### Calculated lattice parameters a of crystals of the Cu3Au type that contain germanium

We calculate lattice parameters a for 6 crystals of the Cu3Au type that contain germanium with PBEsol, using VASP 6.6.1, and list them below. The calculations do not produce the mean atomic mass. The formula determines it.

\begin{tabular}{lrr}
\hline
crystal & a (Å) & mean atomic mass (u) \\
\hline
Fe3Ge & 3.58 & 60.04 \\
Ni3Ge & 3.53 & 62.18 \\
NiGe3 & 3.97 & 69.15 \\
CoGe3 & 3.94 & 69.21 \\
GaGe3 & 4.20 & 71.90 \\
PdGe3 & 4.07 & 81.08 \\
\hline
\end{tabular}

Of all entries, Ni3Ge shows the smallest lattice parameter a, 3.53 Å, and GaGe3 the largest lattice parameter a, 4.20 Å. As a rule, where the lattice parameter a is larger, the mean atomic mass is higher too. Compare Fe3Ge with Ni3Ge: the lattice parameter a of Fe3Ge is larger at 3.58 Å (against 3.53 Å), but its mean atomic mass of 60.04 u is lower than the 62.18 u of Ni3Ge.